### Calculated density and volume per atom for crystals that contain aluminium

Below you find the density and volume per atom for 9 crystals that contain aluminium. The numbers are calculated values. We used PBEsol in CP2K. Unlike the other columns, the mean atomic mass depends only on the formula.

```
crystal     structure  density (g/cm³)  mean atomic mass (u)  volume per atom (Å³)
AlGaO3            R32              5.2                 28.94                  9.28
AlIr        CsCl type             13.6                109.60                 13.43
ScAlN2         P4/mmm              4.1                 24.99                 10.00
AlSb           P4/mmm              4.8                 74.37                 25.93
Ti3TaAl8           Cm              4.7                 45.03                 15.79
AlIn4N5           R3m              6.3                 55.63                 14.75
AlIn3Sb2PN       Pmm2              5.4                 82.49                 25.18
AlB2           P6/mmm              3.1                 16.20                  8.56
ZrHfAl4         F-43m              6.0                 62.94                 17.37
```

The density spans a range from 3.1 g/cm³ for AlB2 to 13.6 g/cm³ for AlIr. In most cases a higher density goes with a higher mean atomic mass. AlIn4N5 and AlSb break the pattern. AlIn4N5 has the higher density, at 6.3 g/cm³ against 4.8 g/cm³. Its mean atomic mass, 55.63 u, is lower than the 74.37 u of AlSb. The less dense crystal here is AlSb, even though its atoms weigh more. They simply take up more room, with 25.93 Å³ per atom instead of the 14.75 Å³ found in AlIn4N5. Density is mass over volume, and the volume wins in this case.